This table contains 8 films with (11-20) faces together with their work function, surface energy and mean nearest-neighbour distance, each calculated with LDA as implemented in SIESTA 5.4.2.

| crystal | crystal structure | film | work function (eV) | surface energy (J/m²) | mean nearest-neighbour distance (Å) |
|---|---|---|---|---|---|
| LiIr(11-20) | WC type | 5.3 Å | 3.871 | 2.591 | 2.497 |
| TiS(11-20) | WC type | 11.3 Å | 3.587 | 2.257 | 2.411 |
| AlP(11-20) | NiAs type | 8.9 Å | 5.324 | 1.289 | 2.422 |
| Cd2NF(11-20) | R-3m | 3.5 Å | 4.648 | 1.257 | 2.194 |
| AuSn(11-20) | NiAs type | 8.6 Å | 4.530 | 1.034 | 2.793 |
| GeSn2C(11-20) | P3m1 | 5.9 Å | 4.251 | 0.552 | 2.182 |
| GeSnSb2(11-20) | R3m | 9.7 Å | 4.575 | 0.477 | 2.730 |
| Bi(11-20) | R-3m | 4.5 Å | 4.067 | 0.429 | 3.027 |

Among the listed crystals, the work function is largest for AlP(11-20) (5.324 eV) and smallest for TiS(11-20) (3.587 eV). Sorting the crystals by surface energy does not produce any clear ordering in work function.